For this exercise we take 10 crystals that contain scandium and tabulate their mean nearest-neighbour distance and density, values that were calculated with PET-OMat-S using UPET 0.3.1. The mean atomic mass is simply obtained from the formula of each crystal, not from the calculations.

| crystal | structure | mean nearest-neighbour distance (Å) | density (g/cm³) | mean atomic mass (u) |
|---|---|---|---|---|
| ScGa2BP4 | Pm | 2.21 | 3.392 | 39.89 |
| ScN | P6_3/mmc | 2.16 | 3.595 | 29.48 |
| Sc3Al2GaN6 | P3m1 | 1.98 | 3.707 | 28.55 |
| Sc3AlN4 | Pm-3m | 2.22 | 4.141 | 27.23 |
| Sc4Ga3BN8 | Pm | 1.91 | 4.296 | 31.99 |
| ScAlGaN3 | Imm2 | 2.08 | 5.090 | 30.61 |
| Sc5GeTe4 | I4/m | 2.78 | 5.388 | 80.78 |
| LaScO3 | Pnma | 2.17 | 5.675 | 46.37 |
| ScNbAl2Sb2 | F222 | 2.85 | 6.055 | 72.56 |
| ScPb2SbO6 | P4/mmm | 2.18 | 8.147 | 67.71 |

- As a rule, though not without exceptions, a higher density goes together with a higher mean atomic mass in this table.
- One exception is Sc3AlN4 compared with ScGa2BP4. Its density of 4.141 g/cm³ exceeds the 3.392 g/cm³ of ScGa2BP4, while its mean atomic mass of 27.23 u is lower than the 39.89 u of ScGa2BP4.
- One might expect ScGa2BP4, with its heavier atoms, to be the denser crystal. Its atoms, however, occupy more space, with a volume per atom of 19.5 Å³ compared with 10.9 Å³ for Sc3AlN4. Density is the mean atomic mass divided by the volume per atom, and here the larger volume wins, so ScGa2BP4 is the less dense.